Listed here are 8 crystals of the CdI2 type together with their density, lattice parameter c and minimum optical phonon frequency, which were computed with rev-vdW-DF2 using CP2K 2026.2.

| crystal | density (g/cm³) | c (Å) | min. optical phonon at Γ (cm⁻¹) |
|---|---|---|---|
| Al2Ni | 4.52 | 6.0707 | 165.7 |
| TiS2 | 3.29 | 5.6685 | 152.1 |
| IrSe2 | 9.58 | 5.1178 | 149.7 |
| Ta2C | 15.06 | 4.9394 | 126.2 |
| CoTe2 | 7.38 | 5.6638 | 107.1 |
| PtTe2 | 9.48 | 5.4382 | 106.6 |
| BaGe2 | 5.46 | 5.3107 | 101.1 |
| PdTe2 | 7.76 | 5.3071 | 78.7 |

In general, a higher density goes along with a smaller lattice parameter c in this set. This is not without exceptions. Al2Ni, whose density of 4.52 g/cm³ is higher than that of TiS2 (3.29 g/cm³), has a lattice parameter c of 6.0707 Å, which is larger than the 5.6685 Å of TiS2.